Calculated ionisation energy, electron affinity, effective electron mass and minimum direct gap for single layers

Here are 6 single layers. The ionisation energy, electron affinity, effective electron mass and minimum direct gap in each row come from HSE06 calculations run in VASP.

| crystal | ionisation energy (eV) | electron affinity (eV) | electron mass (mₑ) | minimum direct gap (eV) |
|---|---|---|---|---|
| InCl3 | 9.19 | 3.78 | 0.73 | 5.4 |
| InBr3 | 8.19 | 3.96 | 0.61 | 4.3 |
| InI3 | 7.07 | 4.20 | 1.34 | 3.0 |
| Ge2Bi2S5 | 6.19 | 5.02 | 0.16 | 1.2 |
| Ge2Bi2Se5 | 5.87 | 4.80 | 0.13 | 1.1 |
| Ge2Bi2Te5 | 5.36 | 4.10 | 0.10 | 1.3 |

Crystals with a larger minimum direct gap mostly have a smaller electron affinity. Ge2Bi2Te5 and InI3 are one counterexample. The minimum direct gap of InI3 (3.0 eV) is larger than that of Ge2Bi2Te5 (1.3 eV), but the electron affinity of InI3 (4.20 eV) is larger than that of Ge2Bi2Te5 (4.10 eV). The minimum direct gap ranges from 1.1 eV for Ge2Bi2Se5 up to 5.4 eV for InCl3.